The maximum shift of a host atom, gap between filled and empty levels and outward shift of the neighbours of point defects in crystals that contain germanium

We report the calculated maximum shift of a host atom, gap between filled and empty levels and outward shift of the neighbours of 15 point defects in crystals that contain germanium. All values come from PBEsol runs in VASP.

```
crystal,crystal structure,defect,max. shift of a host atom (Å),gap between filled and empty levels (eV),mean outward shift of neighbours (Å)
Si2GeN4,R3m,"Ge-on-Si antisite (6-fold site), cell of 28 atoms",0.1,2.397,0.06
Zn4SiGeO8,I-4,"Ge-on-Zn antisite, cell of 28 atoms",0.5,1.353,0.12
GeO2,P4_2/mnm,"O vacancy, cell of 23 atoms",0.1,1.325,-0.05
Mg2GeSnO6,R3,"Sn-on-Mg antisite (site 2 of 2), cell of 40 atoms",0.2,1.238,0.16
HfNiGe,I-4m2,"Ge-on-Hf antisite, +2% biaxial strain in the (001) plane, cell of 24 atoms",0.1,0.029,-0.02
Si6GeSn,P-42m,"Sn-on-Ge antisite, cell of 32 atoms",0.1,0.016,0.14
Si3Ge3N8,P-6,"Si-on-N antisite (next to 2 Ge and 1 Si), cell of 28 atoms",0.2,0.000,0.06
Ge9Sn,Cm,"Ge vacancy (site 6 of 9), cell of 29 atoms",0.6,0.000,-0.47
RuGe,CsCl type,"Ge-on-Ru antisite, cell of 32 atoms",0.1,0.000,0.07
MgZnGe2Sb4,I-4,"Sb-on-Zn antisite, cell of 32 atoms",0.3,0.000,0.26
MgGeN2,P3m1,"Ge-on-Mg antisite, +1.6% biaxial strain in the (0001) plane, cell of 36 atoms",0.2,0.000,-0.14
SiGeSn2O8,Cmm2,"Sn vacancy (site 1 of 2), cell of 23 atoms",0.1,0.000,0.07
Ba2SrCdSiGe4,Cm,"Sr-on-Ba antisite (13-fold site), cell of 27 atoms",0.1,0.000,-0.02
Si3Ge2SnN8,Pm,"N vacancy (site 5 of 8), cell of 27 atoms",0.1,0.000,-0.06
HfZn2GeO6,R3,"Zn vacancy (site 2 of 2), cell of 39 atoms",0.2,0.000,0.16
```

The outward shift of the neighbours spans from −0.47 Å for the Ge vacancy in Ge9Sn to 0.26 Å for the Sb-on-Zn antisite in MgZnGe2Sb4. Knowing the maximum shift of a host atom of a crystal in this table says little about its outward shift of the neighbours. The 3 crystals that contain zinc have a mean outward shift of the neighbours of 0.18 Å, the others one of −0.02 Å.